Here we collect calculated transverse speed of sound, longitudinal speed of sound, elastic constant C13 and lattice parameter a for 8 crystals of space group I-42d that contain sulfur. The calculations used r2SCAN and were run in GPAW.

| crystal | transverse speed of sound (km/s) | longitudinal speed of sound (km/s) | C13 (GPa) | a (Å) |
|---|---|---|---|---|
| InAgS2 | 1.7 | 4.02 | 54 | 5.90 |
| SnS2 | 1.5 | 2.71 | 19 | 5.87 |
| AgGaS2 | 2.0 | 4.53 | 61 | 5.77 |
| Ga2GeS | 2.9 | 5.08 | 48 | 5.59 |
| NaGaS2 | 2.1 | 4.40 | 34 | 6.35 |
| TlAgS2 | 1.4 | 3.42 | 50 | 5.93 |
| GeS2 | 2.3 | 3.83 | 25 | 5.67 |
| GaCuS2 | 3.0 | 5.61 | 71 | 5.34 |

Crystals with a higher transverse speed of sound mostly have a smaller lattice parameter a, though this is a tendency and not a strict rule. The trend does not hold for NaGaS2 and SnS2. The transverse speed of sound is 2.1 km/s for NaGaS2 and 1.5 km/s for SnS2, while the lattice parameter a is 6.35 Å and 5.87 Å respectively, so the lattice parameter a of NaGaS2 is larger. The lattice parameter a is largest for NaGaS2 (6.35 Å) and smallest for GaCuS2 (5.34 Å).